Crystals that contain tantalum compared by formation energy and volume per atom

This table summarises the formation energy and volume per atom of 18 crystals that contain tantalum. The values are not measured but were calculated with r2SCAN in VASP 6.6.1. The mean atomic mass given in the table is not a result of the calculations but follows directly from the formula.

| crystal | structure | formation energy (eV/atom) | volume per atom (Å³) | mean atomic mass (u) |
|---|---|---|---|---|
| TaV3O10 | P1 | -2.62 | 10.74 | 35.27 |
| TaNb3VN5 | R3m | -1.11 | 10.34 | 58.06 |
| Ba2ScTaO6 | P4/mmm | -3.51 | 14.06 | 59.66 |
| TaNb2N3 | R32 | -1.37 | 10.85 | 68.13 |
| TaMo2CN2 | P3m1 | -0.62 | 10.48 | 68.81 |
| Ta3VN5 | Cm | -1.27 | 10.82 | 73.76 |
| Ta3SiC4 | P-43m | 0.00 | 13.18 | 77.37 |
| TaNbP2 | P-6m2 | -1.05 | 15.90 | 83.95 |
| Ta2RuN3 | P-6 | -0.54 | 11.34 | 84.17 |
| Ti2TaNbRu4 | P4/mmm | -0.58 | 15.14 | 96.73 |
| TaW5CN5 | P3m1 | -0.02 | 10.80 | 98.52 |
| TaCo2Ir | P4/mmm | -0.31 | 12.87 | 122.76 |
| Ta3Nb3GaPt | R-3 | -0.33 | 17.24 | 135.80 |
| TaI4 | P4/mcc | -0.55 | 45.70 | 137.71 |
| Ta3Si | P4_2/n | -0.47 | 16.82 | 142.73 |
| Ta3Cu | Cu3Au type | 0.17 | 16.61 | 151.60 |
| TaW6Mo | R-3m | -0.06 | 16.14 | 172.49 |
| TaW3 | R-3m | -0.07 | 16.36 | 183.12 |

The volume per atom and the mean atomic mass rise together in most cases, though not in every pair of crystals. Ba2ScTaO6 departs from this tendency. Its volume per atom is larger than that of TaW5CN5 (14.06 Å³ against 10.80 Å³), yet its mean atomic mass is lower (59.66 u against 98.52 u). The volume per atom is largest for TaI4, at 45.70 Å³, and smallest for TaNb3VN5, at 10.34 Å³.